We ran r2SCAN calculations in VASP for 9 crystals that contain scandium, and the table gives their volume per atom and transverse speed of sound.

| crystal | volume per atom (Å³) | transverse speed of sound (km/s) |
|---|---|---|
| ThSc3 (Cu3Au type) | 26.7 | 2.38 |
| ScInN2 (Pmc2_1) | 15.0 | 3.02 |
| Sc7Ti (P-6m2) | 23.8 | 3.10 |
| ScAlGa2O6 (R3) | 9.9 | 4.48 |
| ScAl2 (cubic Laves) | 18.0 | 5.07 |
| Sc3InN4 (C2/m) | 11.8 | 5.08 |
| Sc4AlInN6 (C2/m) | 11.2 | 5.43 |
| Sc4AlN5 (I4/m) | 10.9 | 6.23 |
| ScAlN2 (P4/mmm) | 10.1 | 6.68 |

The volume per atom and the transverse speed of sound tend to move in opposite directions: a larger volume per atom usually comes with a lower transverse speed of sound. Compare Sc4AlInN6 with ScAlGa2O6. With 11.2 Å³, Sc4AlInN6 has a larger volume per atom than ScAlGa2O6 (9.9 Å³), and still its transverse speed of sound of 5.43 km/s is higher than that of ScAlGa2O6, which is 4.48 km/s. Of the crystals in the table, 5 contain nitrogen. Their mean volume per atom is 11.8 Å³, and that of the others is 19.6 Å³. The volume per atom ranges from 9.9 Å³ for ScAlGa2O6 up to 26.7 Å³ for ThSc3.